# Computed formation energies of crystals of space group R-3m

For 12 crystals of space group R-3m, we calculated the formation energies with PBE, using SIESTA 5.4.2. The results are given below. Mean atomic masses are obtained from the formula and are not results of the calculations.

```
crystal     mean atomic mass (u)  formation energy (eV/atom)
Co3Ni2Si10                    38                      −0.414
MoB2                          39                      −0.481
Ca2AsF                        44                      −2.065
Al2TeN                        49                      −0.070
TiNbAl2Ni4                    54                      −0.546
YInP2                         66                      −0.723
Zr2V3Zn                       67                      −0.044
Al2Cu3Rh3                     69                      −0.268
NiIr3Si8                      72                      −0.441
Fe2Co4SiPb                    73                       0.023
TaNbIn2Fe4                    91                       0.086
Ta2Co3Ag                     108                       0.170
```

Values of the formation energy lie between −2.065 eV/atom, for Ca2AsF, and 0.170 eV/atom, for Ta2Co3Ag. The formation energy mostly increases together with the mean atomic mass. Compared with Co3Ni2Si10, YInP2 has a higher mean atomic mass (66 u against 38 u) but a lower formation energy (−0.723 eV/atom against −0.414 eV/atom), contrary to the trend.